Results table: volume per atom, bulk modulus and Young's modulus of crystals that contain titanium

For 9 crystals that contain titanium, the volume per atom, bulk modulus and Young's modulus were calculated in SevenNet 0.13.0 at the SevenNet-l3i5 level and are listed below.

<table>
<tr><th>crystal</th><th>volume per atom (Å³)</th><th>bulk modulus (GPa)</th><th>Young's modulus (GPa)</th></tr>
<tr><td>Ti2TaAl3 (P4/mmm)</td><td>16.5</td><td>125</td><td>85</td></tr>
<tr><td>TiCu (CsCl type)</td><td>14.6</td><td>131</td><td>90</td></tr>
<tr><td>Sc3TiO6 (P-62m)</td><td>14.3</td><td>110</td><td>95</td></tr>
<tr><td>TiNbVSi6 (P2)</td><td>14.0</td><td>169</td><td>169</td></tr>
<tr><td>TiTaSi2Ge2 (F222)</td><td>15.5</td><td>153</td><td>200</td></tr>
<tr><td>TiIrO4 (P2_1/c)</td><td>10.9</td><td>233</td><td>205</td></tr>
<tr><td>TiNbO4 (P-42_1m)</td><td>11.5</td><td>201</td><td>208</td></tr>
<tr><td>Hf7TiC5 (Cm)</td><td>15.1</td><td>169</td><td>215</td></tr>
<tr><td>Zr2HfTiN4 (C2)</td><td>11.6</td><td>260</td><td>326</td></tr>
</table>

The highest bulk modulus in the table belongs to Zr2HfTiN4 (260 GPa), the lowest to Sc3TiO6 (110 GPa). By and large, Young's modulus increases along with bulk modulus across these crystals. One exception: TiIrO4 has the higher bulk modulus (233 GPa against 169 GPa for Hf7TiC5), yet its Young's modulus (205 GPa) is lower than that of Hf7TiC5 (215 GPa).